The table lists the elastic constant C33 and electron–phonon coupling constant of 10 crystals of three elements, all calculated with PBEsol in the unnamed code.

```
crystal           C33 (GPa)  electron–phonon coupling λ
TaNbC2 (P-3m1)        654.4                         0.7
TiNbN2 (P-3m1)        645.8                         0.6
Ti4CN3 (P4/mmm)       627.7                         0.6
PtRhIr2 (P4mm)        510.7                         0.4
GaMo2C (R3m)          353.3                         0.4
TiWN (I4_1md)         352.6                         0.5
In2AuPd2 (P3m1)       247.2                         0.4
TaAl3Rh2 (P4mm)       208.0                         0.5
ZrNiGe2 (P4/nmm)      191.7                         0.3
Sc2ZnGa (P4/mmm)      113.5                         0.2
```

Crystals with a higher elastic constant C33 tend to have a larger electron–phonon coupling constant as well. One exception is PtRhIr2, which has a higher elastic constant C33 than TaAl3Rh2 (510.7 GPa against 208.0 GPa) but a smaller electron–phonon coupling constant (0.4 against 0.5).